Here I collect 7 point defects in crystals that contain silicon together with their maximum gap near the Fermi level and maximum atomic spin moment. All values come from my own LDA calculations in VASP. The crystal structures had been relaxed beforehand with a different method, HSE06.

```
crystal	crystal structure	defect	max. gap near the Fermi level (eV)	max. spin moment of an atom (μB)
Bi2SiO5	Cmc2_1	Ga-doped, cell of 32 atoms	2.474	0.2
ZrSiO4	I4_1/amd	Bi-doped, cell of 48 atoms	2.517	0.2
SiO2	C2/c	8.33% Br	2.764	0.3
Si2N2O	Cmc2_1	Co-doped, cell of 40 atoms	2.935	2.9
Si3N4	P31c	Ag-doped, cell of 56 atoms	3.234	0.2
BeSiN2	Pna2_1	S-doped, cell of 64 atoms	3.611	0.1
MgSiO3	C2/c	B-doped, cell of 40 atoms	4.566	0.5
```

If there is a connection between maximum gap near the Fermi level and maximum atomic spin moment in these crystals, the table does not show it clearly. The maximum atomic spin moment ranges from 0.1 μB for S-doped BeSiN2 up to 2.9 μB for Co-doped Si2N2O.